Here are the density of states near the Fermi level and work function of 12 films with (001) faces, as obtained from r2SCAN calculations with VASP.

```
crystal       crystal structure    film  DOS within 0.2 eV of the Fermi level (states/eV per atom)  work function (eV)
LiCoAs(001)              P4/nmm  18.2 Å                                                       0.71               2.916
MoO2(001)              P4_2/mnm   5.4 Å                                                       0.26               4.382
V4W3(001)                I4/mmm  10.6 Å                                                       1.20               4.218
ScC(001)              rock salt   4.6 Å                                                       1.18               4.643
Zr(001)                     fcc   9.1 Å                                                       1.98               3.915
NiB(001)                   Cmcm   7.4 Å                                                       0.32               5.204
GaP(001)              rock salt  12.7 Å                                                       0.56               4.875
Al3Fe4(001)              I4/mmm   9.8 Å                                                       0.30               3.819
YSe(001)              rock salt  14.2 Å                                                       0.39               2.765
PdF2(001)                rutile   5.2 Å                                                       0.70               5.456
Co2MoB4(001)               Immm  12.3 Å                                                       0.36               5.080
CaBi2(001)                 Cmcm   6.8 Å                                                       0.93               3.971
```

There is no clear trend between the work function and the density of states near the Fermi level here. Compare Zr(001) and CaBi2(001): almost equal in work function (3.915 eV vs. 3.971 eV), yet the density of states near the Fermi level differs clearly (1.98 states/eV per atom vs. 0.93 states/eV per atom).